## The maximum zone-centre phonon frequency without LO shift, density and volume per atom of crystals of space group Imm2 from calculation

The table that follows gives calculated values of maximum zone-centre phonon frequency without LO shift, density and volume per atom for 11 crystals of space group Imm2. All calculations were run in the unnamed code with r2SCAN.

```
crystal     max. phonon at Γ, no LO shift (cm⁻¹)  density (g/cm³)  volume per atom (Å³)
W4Si3Ge5                                  367.50           11.336                 14.44
Ga2Se3                                    280.09            4.939                 25.31
Ga3As2P                                   359.36            4.935                 21.87
Ga2InSb3                                  215.68            5.560                 30.84
Sr2Ca2Bi2O                                330.84            5.555                 29.44
Sr2Ca2As2O                                412.98            3.974                 25.15
GaIn2N3                                   629.72            6.714                 14.07
In5AsP4                                   334.82            4.883                 26.28
Al2GaAs3                                  360.79            4.220                 22.85
GaIn2P3                                   365.26            4.561                 23.80
MgCdHg3Te5                                260.81            6.511                 35.11
```

A higher maximum zone-centre phonon frequency without LO shift generally goes along with a smaller volume per atom in this table. Counter to this trend, the maximum zone-centre phonon frequency without LO shift of Sr2Ca2As2O (412.98 cm⁻¹) is higher than that of Ga3As2P (359.36 cm⁻¹), and yet the volume per atom of Sr2Ca2As2O (25.15 Å³) is larger than that of Ga3As2P (21.87 Å³). Within this set, GaIn2N3 shows the highest maximum zone-centre phonon frequency without LO shift and Ga2InSb3 the lowest.